The table lists the change in volume per atom and distance to the site's neighbours of 10 point defects in crystals that contain antimony, calculated with PET-OMat-S in UPET.

```
crystal      crystal structure                                           defect  change in volume (%)  mean distance to neighbours (Å)
Sb                        R-3m                                         6.25% Au                 -5.67                             3.01
AlIn2Sb2As                P3m1                                           25% Si                 -3.30                             2.65
YSb                  rock salt                        S-doped, cell of 32 atoms                 -1.67                             3.01
Ag3Sb                     Pmmn  12.5% Si, +2% biaxial strain in the (010) plane                 -1.13                             2.94
AuSnSb                   P2_13                       Se-doped, cell of 24 atoms                 -0.92                             2.77
Pt5SiSb                 P4/mmm                                           10% Ir                 -0.61                             2.48
GaInSb2                   P3m1                       Cd-doped, cell of 36 atoms                 -0.37                             2.80
Ba2SrPt3Sb3                R32                       Cd-doped, cell of 36 atoms                  0.07                             2.78
GaAlSb2                    R3m                       Pb-doped, cell of 28 atoms                  2.67                             2.95
AlSb               zinc blende                                         12.5% Pb                  4.40                             2.94
```

AlSb with 12.5% Pb has the largest change in volume per atom in the table (4.40 %), and Sb with 6.25% Au has the smallest (-5.67 %). Across these entries, distance to the site's neighbours and change in volume per atom vary without a clear connection.